## Calculated volume per atom, formation energy and density of crystals that contain ruthenium

For 13 crystals that contain ruthenium, the table gives the volume per atom, formation energy and density as obtained from PBEsol calculations carried out with Quantum ESPRESSO. Unlike the other columns, the mean atomic mass needs no calculation. It is fixed by the formula alone.

```
crystal	structure	volume per atom (Å³)	formation energy (eV/atom)	mean atomic mass (u)	density (g/cm³)
Li4NiRu3O8	R-3m	8.98	-1.3152	32.4	5.986
Ti4Ru2C3N3	Pm	9.71	-0.7166	39.3	6.724
TiRuWMoO8	Pm	10.72	-2.0599	46.4	7.188
Ta2RuN3	P3	11.05	-0.7458	84.2	12.643
NiRuGe2	P2_1	13.22	-0.3281	76.3	9.577
La2Pt3Ru3B4	P6/mmm	13.75	-0.5166	100.8	12.171
AlRu2Mo	Heusler	13.85	-0.2888	81.3	9.742
Ru3As	Pm-3n	14.01	0.5604	94.5	11.205
RuGe	P2_13	14.07	-0.3167	86.8	10.251
Ti3Ta2CuRu4	P4mm	14.56	-0.4672	97.3	11.101
TiTaRu2	Heusler	14.81	-0.5321	107.7	12.084
LaYRu6Si4	Pmmm	16.03	-0.6661	78.9	8.172
RuPbAsP	P3m1	23.01	0.1143	103.5	7.471
```

The largest volume per atom in the table belongs to RuPbAsP (23.01 Å³), the smallest to Li4NiRu3O8 (8.98 Å³). If the crystals are compared in pairs, the one with the higher mean atomic mass mostly has the larger volume per atom too. An exception is found in La2Pt3Ru3B4 and LaYRu6Si4, where the crystal with the higher mean atomic mass, La2Pt3Ru3B4 (100.8 u against 78.9 u), has the smaller volume per atom, 13.75 Å³ against 16.03 Å³.